For 6 crystals of space group P-6m2 that contain iridium, the density of states near the Fermi level and lattice parameter a given below were computed with VASP 6.6.1 at the LAK level. The mean atomic mass listed in the table is derived from the composition rather than from the calculations.

```
crystal,DOS within 0.2 eV of the Fermi level (states/eV per atom),mean atomic mass (u),a (Å)
TaNbIr6,0.35,178,5.60
NbIr6W,0.43,179,5.58
SrIr2PbO6,0.46,78,5.61
NbIr6Mo,0.47,168,5.58
TiNbIr6,0.48,162,5.57
NdAuIrSi3,0.88,103,5.51
```

- The largest lattice parameter a in the table, 5.61 Å, belongs to SrIr2PbO6, and the smallest, 5.51 Å, to NdAuIrSi3.
- A larger lattice parameter a is, for the most part, accompanied by a lower density of states near the Fermi level.
- This tendency is not without exceptions. Although SrIr2PbO6 has the larger lattice parameter a (5.61 Å against 5.60 Å for TaNbIr6), its density of states near the Fermi level of 0.46 states/eV per atom is higher than that of TaNbIr6, 0.35 states/eV per atom.